Crystals that contain tellurium: density and elastic constant C11

The following table holds calculated values. It gives the density and elastic constant C11 for 9 crystals that contain tellurium. The calculations used MACE-MPA-0 in MACE. The column for mean atomic mass needs no calculation. It is taken from the chemical formula.

| crystal | density (g/cm³) | C11 (GPa) | mean atomic mass (u) |
|---|---|---|---|
| Al2TeO6 (P4_2/mnm) | 5.150 | 267 | 30.8 |
| TiPbTeO2 (P4/mmm) | 7.265 | 178 | 82.9 |
| LaGdTeO2 (P3m1) | 7.113 | 131 | 91.2 |
| Zn3Te2Se (P3m1) | 5.284 | 82 | 88.4 |
| MnPtTe2 (P-3m1) | 9.167 | 70 | 126.3 |
| La2MoSbTe2 (P-4m2) | 6.891 | 69 | 125.1 |
| Sn3Te2S (I4/mmm) | 5.894 | 68 | 107.2 |
| ZnCdHgTe3 (P3m1) | 6.102 | 60 | 126.9 |
| MnCrTe2 (R3m) | 4.718 | 56 | 90.5 |

The table shows a tendency. The elastic constant C11 mostly falls as the mean atomic mass grows. Compare MnPtTe2 with MnCrTe2. The mean atomic mass is higher for MnPtTe2 (126.3 u against 90.5 u). The elastic constant C11 is higher for MnPtTe2 (70 GPa against 56 GPa). This runs against the tendency. Among these crystals, the elastic constant C11 is highest for Al2TeO6 (267 GPa). It is lowest for MnCrTe2 (56 GPa).